Here you will find 17 crystals with the zinc-blende structure together with their lattice parameter a and elastic constant C12. Every value comes from an r2SCAN+D4 calculation run in VASP.

```
crystal  a (Å)  C12 (GPa)
BN       3.606      180.6
BeO      3.791      154.6
AlN      4.356      166.4
GaN      4.491      159.2
MgO      4.548      115.6
BeS      4.856       67.0
BeSe     5.150       54.3
AlP      5.456       69.5
MgS      5.635       54.9
BeTe     5.640       40.2
ZnSe     5.642       55.2
InP      5.886       53.9
MgSe     5.920       44.8
GaSb     6.108       38.6
CdSe     6.115       48.3
GaBi     6.325       33.2
MgTe     6.437       33.5
```

Looking at elastic constant C12 and lattice parameter a side by side, most crystals with a higher elastic constant C12 show a smaller lattice parameter a. An example that goes the other way: the elastic constant C12 of ZnSe (55.2 GPa) is higher than that of BeSe (54.3 GPa), and still ZnSe has a larger lattice parameter a, 5.642 Å compared with 5.150 Å. If you sort by lattice parameter a, MgTe comes out on top with 6.437 Å, while BN sits at the bottom with 3.606 Å. In the series BeO 3.791 Å, BeS 4.856 Å, BeSe 5.150 Å, BeTe 5.640 Å, only one element changes, moving down its group, and the lattice parameter a rises at each step.